**Calculated Fermi velocity, formation energy and density of states near the Fermi level for crystals of space group R-3m**

Below you will find 14 crystals of space group R-3m, each with its Fermi velocity, formation energy and density of states near the Fermi level as calculated in VASP 6.6.1 with PBE.

```
crystal	mean Fermi velocity (×10⁵ m/s)	formation energy (eV/atom)	DOS within 0.2 eV of the Fermi level (states/eV per atom)
FeAu	3.67	0.2378	0.944
Zn2BiBr	7.67	-0.0872	0.332
AuSbS2	6.41	0.0238	0.285
VFeN2	2.51	-0.3580	0.859
Co2PtRh	3.27	0.0208	1.249
CuIr	3.45	0.0973	1.231
Ru2N	4.29	0.5424	1.085
Cd2PCl	4.88	-0.3379	0.177
Ta2SiC	5.10	-0.3875	0.661
GaInAs2	7.52	-0.0276	0.578
Co2NiRh	2.88	0.0728	1.328
HfTiC2	5.79	-0.9079	0.149
NbCr	4.31	0.4231	1.135
TaNb	4.67	0.2813	1.377
```

As a rough guide, the crystals whose density of states near the Fermi level is higher are mostly also the ones whose formation energy is higher. An example that does not fit is VFeN2, whose density of states near the Fermi level of 0.859 states/eV per atom is higher than the 0.285 states/eV per atom of AuSbS2, while its formation energy, at -0.3580 eV/atom, is lower than the 0.0238 eV/atom of AuSbS2. Of the crystals in the table, Ru2N has the highest formation energy (0.5424 eV/atom) and HfTiC2 the lowest formation energy (-0.9079 eV/atom).